Density, mean nearest-neighbour distance and band gap for a set of crystals that contain magnesium

Please find below the density, mean nearest-neighbour distance and band gap of 6 crystals that contain magnesium, which I calculated with r2SCAN+D3(BJ) in VASP. I should add that the mean atomic mass comes from the formula, not from the calculations.

| crystal | density (g/cm³) | mean atomic mass (u) | mean nearest-neighbour distance (Å) | band gap (eV) |
|---|---|---|---|---|
| MgCl2 (Pmma) | 2.4 | 31.7 | 2.44 | 5.21 |
| MgGeP2 (R-3m) | 3.8 | 39.7 | 2.55 | 0.00 |
| MgSnN2 (P-6m2) | 5.6 | 42.8 | 2.13 | 0.00 |
| MgGeAs2 (R-3m) | 5.3 | 61.7 | 2.66 | 0.00 |
| Mg4Te3Se (Pmm2) | 3.7 | 69.9 | 2.68 | 2.65 |
| MgCdTe2 (R3m) | 4.8 | 98.0 | 2.79 | 1.89 |

The band gap and the density tend to move in opposite directions: crystals with a larger band gap mostly show a lower density. An exception can be seen in MgCdTe2, whose band gap (1.89 eV) is larger than that of MgGeP2 (0.00 eV), while its density (4.8 g/cm³) is higher than that of MgGeP2 (3.8 g/cm³).